# A table of effective electron mass and band gap for crystals that contain zirconium

We calculated the effective electron mass and band gap for 8 crystals that contain zirconium and collected the results in the table below. The method was PBE, and the program was VASP 6.6.1. The structures used here came from an earlier relaxation with r2SCAN.

```
crystal	electron mass (mₑ)	band gap (eV)
Ba2ZrTiO6 (P4/mmm)	0.627	2.28
Zr3SiO8 (P4/mmm)	0.309	0.62
Zr4HfO10 (R-3m)	0.868	3.39
Zr3HfO8 (P4/mmm)	0.846	3.38
Zr2TiPb3O9 (Pm)	0.344	2.57
ZrZnCu2Se4 (I-42m)	0.617	0.79
Zr2Pb3O7 (I4/mmm)	0.415	2.10
Mg2ZrSnO6 (I4/m)	0.322	2.23
```

As a rule, a larger effective electron mass went along with a larger band gap in this table. The rule was a tendency, and it had exceptions. Not all crystals followed this. Compared with Zr2TiPb3O9, ZrZnCu2Se4 had a larger effective electron mass, 0.617 mₑ against 0.344 mₑ, and still a smaller band gap, 0.79 eV against 2.57 eV. The effective electron mass was largest for Zr4HfO10 at 0.868 mₑ and smallest for Zr3SiO8 at 0.309 mₑ.

It is common for PBE to give band gaps smaller than those found by measurement. It is worth keeping in mind that these calculations said nothing about whether every crystal here can be made. Some are known only on paper.